### Calculated shear modulus, Debye temperature, bulk modulus and volume per atom for crystals of three elements

Below you will find 10 crystals of three elements, each with its shear modulus, Debye temperature, bulk modulus and volume per atom as calculated in the unnamed code with PBE.

| crystal | shear modulus (GPa) | elastic Debye temperature (K) | bulk modulus (GPa) | volume per atom (Å³) |
|---|---|---|---|---|
| Zr2HfO6 (Immm) | 106 | 557 | 239.53 | 11.1 |
| InPO4 (Cmmm) | 90 | 611 | 194.50 | 10.3 |
| MgGa2O4 (Imma) | 89 | 631 | 170.08 | 10.5 |
| Mg2SnO4 (Pbam) | 77 | 588 | 130.66 | 11.5 |
| TaPO5 (P4/nmm) | 66 | 492 | 119.43 | 12.3 |
| LiZnP (half-Heusler) | 51 | 492 | 63.89 | 15.8 |
| YAlIn2 (P4/mmm) | 31 | 262 | 58.67 | 23.3 |
| Al2CuAg (P2/m) | 29 | 295 | 98.07 | 15.4 |
| SnSeS (Imma) | 22 | 235 | 34.15 | 26.3 |
| Cd2Bi2O7 (C2/m) | 17 | 211 | 59.36 | 17.5 |

There is a tendency for a larger volume per atom to go with a lower bulk modulus. It is a tendency, not a strict rule. The tendency does not hold for Zr2HfO6 and InPO4. Although Zr2HfO6 has a larger volume per atom (11.1 Å³ against 10.3 Å³), its bulk modulus (239.53 GPa) is higher than that of InPO4 (194.50 GPa). The bulk modulus ranges from 34.15 GPa for SnSeS up to 239.53 GPa for Zr2HfO6. If you separate out the 6 crystals that contain oxygen, their mean bulk modulus is 152.26 GPa, compared with 63.70 GPa for the rest.